Net spin moment per atom and mean nearest-neighbour distance of single layers

Calculated with PBE in SIESTA 5.4.2, the net spin moment per atom and mean nearest-neighbour distance of 7 single layers are summarized in the following table.

```
crystal  net moment per atom (μB)  mean nearest-neighbour distance (Å)
HfVTe4                       0.25                               2.8107
PtMoTe4                      0.12                               2.7255
NiIBr                        0.67                               2.6414
VWTeSe3                      0.13                               2.5831
Fe2AsI                       1.38                               2.5375
NiCl2                        0.67                               2.4154
FeClO                        1.59                               2.1221
```

Among the crystals listed, the largest net spin moment per atom is found for FeClO, at 1.59 μB, while PtMoTe4 has the smallest, at 0.12 μB. Across the table, mean nearest-neighbour distance and net spin moment per atom broadly move in opposite directions. Exceptions do occur. HfVTe4 has a larger mean nearest-neighbour distance than PtMoTe4 (2.8107 Å against 2.7255 Å), yet its net spin moment per atom is larger (0.25 μB against 0.12 μB). Separating the 3 crystals that contain tellurium from the rest gives mean net spin moments per atom of 0.17 μB and 1.08 μB, respectively.